The table lists the volume per atom and density of 8 crystals of two elements, calculated with revPBE+D3 in GPAW 26.7.0. The mean atomic mass needs no calculation beyond the formula itself.

```
crystal	volume per atom (Å³)	density (g/cm³)	mean atomic mass (u)
SnSe2 (CdI2 type)	26.9	5.69	92
TaS2 (P6_3/mmc)	19.1	7.11	82
GaAs (wurtzite)	23.5	5.11	72
SnS2 (CdI2 type)	23.1	4.37	61
SnO2 (P4_2/mnm)	12.4	6.74	50
BeSe (zinc blende)	17.0	4.30	44
ScF3 (ReO3 type)	16.6	2.54	25
SiC (wurtzite)	10.5	3.17	20
```

Crystals with a larger volume per atom mostly have a higher mean atomic mass as well. GaAs and TaS2 go against this: GaAs has the larger volume per atom (23.5 Å³ against 19.1 Å³), yet its mean atomic mass is lower (72 u against 82 u).